### Table: density of states near the Fermi level and work function of films with (001) faces

The following table covers 16 films with (001) faces. It shows their calculated density of states near the Fermi level and work function, obtained with PBE in PySCF.

```
crystal        crystal structure                     film  DOS within 0.2 eV of the Fermi level (states/eV per atom)  work function (eV)
Pd5Pt2(001)                    –  14 Å, Pt at the surface                                                        2.2               5.673
Pd5Rh2(001)                    –  14 Å, Rh at the surface                                                        2.2               5.161
Fe2NiW2(001)                   –    7 Å, W at the surface                                                        1.5               4.904
Tc(001)                      fcc                    7.7 Å                                                        1.2               4.386
MoSi2(001)                I4/mmm                    3.9 Å                                                        1.1               4.536
Ta2Au(001)                     –  10 Å, Au at the surface                                                        0.9               4.958
Ta(001)                        –  10 Å, Ta at the surface                                                        0.9               3.787
WSiGe(001)                  Cmcm                    4.6 Å                                                        0.8               4.811
MoSi(001)                  P2_13                    7.3 Å                                                        0.7               4.390
W(001)                       bcc                   20.7 Å                                                        0.7               4.011
AgAu2Pt2(001)                  –   7 Å, Pt at the surface                                                        0.7               5.271
HfN(001)               rock salt                    4.5 Å                                                        0.5               2.545
Ti2Ta3C5(001)                  –  11 Å, Ti at the surface                                                        0.4               4.053
TaC(001)                       –  11 Å, Ta at the surface                                                        0.3               3.745
Zr2Ta3C5(001)                  –  11 Å, Zr at the surface                                                        0.3               3.140
ScSb(001)              rock salt                    8.8 Å                                                        0.2               4.321
```

- The work function is largest for Pd5Pt2(001) (5.673 eV) and smallest for HfN(001) (2.545 eV).
- On the whole, a larger work function goes with a higher density of states near the Fermi level in this table. A few crystals may not follow this.
- The tendency does not hold everywhere. Take AgAu2Pt2(001) and Tc(001). The work function of AgAu2Pt2(001) is 5.271 eV and that of Tc(001) is 4.386 eV, so AgAu2Pt2(001) has the larger work function. Even so, the density of states near the Fermi level of AgAu2Pt2(001) is lower than that of Tc(001), 0.7 states/eV per atom compared with 1.2 states/eV per atom.
- A useful pair is Tc(001) and ScSb(001). Their work function is almost equal (4.386 eV and 4.321 eV), but the density of states near the Fermi level is 1.2 states/eV per atom for Tc(001) and 0.2 states/eV per atom for ScSb(001).